This table contains 6 crystals with the fcc structure. For each, the density of states near the Fermi level, lattice parameter a and Poisson's ratio were calculated with PBE+SOC in SIESTA.

\begin{tabular}{lrrr}
\hline
crystal & DOS within 0.2 eV of the Fermi level (states/eV per atom) & a (Å) & Poisson's ratio \\
\hline
Cd & 0.366 & 4.46 & 0.4443 \\
Pd & 2.172 & 3.94 & 0.3800 \\
Cu & 0.298 & 3.62 & 0.3347 \\
Sc & 1.973 & 4.62 & 0.3151 \\
Mn & 1.470 & 3.51 & 0.3067 \\
Mg & 0.462 & 4.51 & 0.2997 \\
\hline
\end{tabular}

No consistent trend connects the Poisson's ratio with the lattice parameter a here. Of all entries, Cd has the highest Poisson's ratio (0.4443) and Mg the lowest Poisson's ratio (0.2997).